## Effective electron mass, band gap, effective hole mass and mean nearest-neighbour distance of crystals that contain zinc

The table lists effective electron mass, band gap, effective hole mass and mean nearest-neighbour distance for 6 crystals that contain zinc. All values are calculated with LDA+U in Quantum ESPRESSO.

| crystal | structure | electron mass (mₑ) | band gap (eV) | hole mass (mₑ) | mean nearest-neighbour distance (Å) |
|---|---|---|---|---|---|
| MgZnAl4O8 | F-43m | 0.4 | 4.82 | 2.145 | 1.9067 |
| Zn2SiO4 | spinel | 0.3 | 3.10 | 1.064 | 1.7729 |
| MgZn3S4 | P3m1 | 0.2 | 2.34 | 0.467 | 2.3114 |
| MgZnSe2 | P6_3mc | 0.1 | 1.65 | 0.335 | 2.4482 |
| MgZn3Se4 | P3m1 | 0.1 | 1.46 | 0.292 | 2.4280 |
| MgZnTe2 | P6_3mc | 0.1 | 1.34 | 0.287 | 2.6444 |

Of all entries, MgZnTe2 has the largest mean nearest-neighbour distance and Zn2SiO4 the smallest mean nearest-neighbour distance, with 2.6444 Å and 1.7729 Å. On the whole, the larger the mean nearest-neighbour distance, the smaller the effective hole mass. For MgZnAl4O8 the mean nearest-neighbour distance is larger than for Zn2SiO4 (1.9067 Å, 1.7729 Å), but the effective hole mass is larger (2.145 mₑ, 1.064 mₑ).